This table covers 10 oxygen vacancies in crystals that contain oxygen. Its columns give the outward shift of the neighbours and defect formation energy. The numbers come from MACE-MPA-0 calculations run in MACE.

```
crystal,crystal structure,defect,mean outward shift of neighbours (Å),defect formation energy (eV)
ZnSiO3,C2/m,"O vacancy (2-fold site), cell of 29 atoms",-0.03,6.43
Mg4SiGeO8,P3m1,"O vacancy (site 2 of 4), cell of 27 atoms",-0.13,6.35
Zr3HfO8,Pmm2,"O vacancy (site 6 of 6), cell of 23 atoms",0.07,5.72
Li2CdSiO4,C2/m,"O vacancy (5-fold site), −2.4% biaxial strain in the (001) plane, cell of 23 atoms",0.12,5.65
KLi4NbO5,P-1,"O vacancy (site 4 of 5), cell of 43 atoms",0.38,5.47
LiCuO,Cmme,"O vacancy, cell of 23 atoms",-0.13,4.39
BaNb2PbO6,P4/mmm,"O vacancy (2-fold site), cell of 39 atoms",0.00,3.87
CdCu2SnO4,P312,"O vacancy (3-fold site), cell of 23 atoms",-0.05,3.75
MgO,rock salt,"O vacancy, cell of 53 atoms",0.01,1.76
AuO,C2/c,"O vacancy, cell of 31 atoms",-0.32,1.49
```

Next, compare the outward shift of the neighbours with the defect formation energy. In this table, the two show no clear relation. Let us compare averages. The 3 crystals that contain lithium have a mean outward shift of the neighbours of 0.12 Å. The rest have a mean outward shift of the neighbours of -0.06 Å.

All defects here are neutral. Their energies assume that atoms are exchanged with the pure elements.